**Table of minimum direct gap and lattice parameter a for crystals of space group P6/mmm that contain oxygen**

The table covers 7 crystals of space group P6/mmm that contain oxygen. Their minimum direct gap and lattice parameter a were not measured but calculated, using PBE as implemented in VASP 6.6.1.

\begin{tabular}{lrr}
\hline
crystal & minimum direct gap (eV) & a (Å) \\
\hline
KAs4ClO6 & 3.20 & 5.334 \\
KAs4BrO6 & 3.05 & 5.346 \\
KAs4IO6 & 2.81 & 5.366 \\
Y2O3 & 2.20 & 5.952 \\
La2O3 & 2.07 & 6.367 \\
Sc2O3 & 1.81 & 5.544 \\
In2O3 & 0.58 & 5.758 \\
\hline
\end{tabular}

At the two ends of the range of minimum direct gap stood KAs4ClO6 with 3.20 eV and In2O3 with 0.58 eV. In most pairs of crystals, the one with the larger lattice parameter a had the smaller minimum direct gap. Y2O3 and Sc2O3 did not fit this. The lattice parameter a of Y2O3 was larger (5.952 Å against 5.544 Å), but its minimum direct gap, 2.20 eV, was larger than the 1.81 eV of Sc2O3. The series KAs4ClO6 3.20 eV, KAs4BrO6 3.05 eV, KAs4IO6 2.81 eV differed in only one element, taken from successive rows of one group, and its minimum direct gap decreased step by step. Averaged over the 3 crystals that contain potassium, the minimum direct gap was 3.02 eV. For the remaining crystals the mean was 1.67 eV.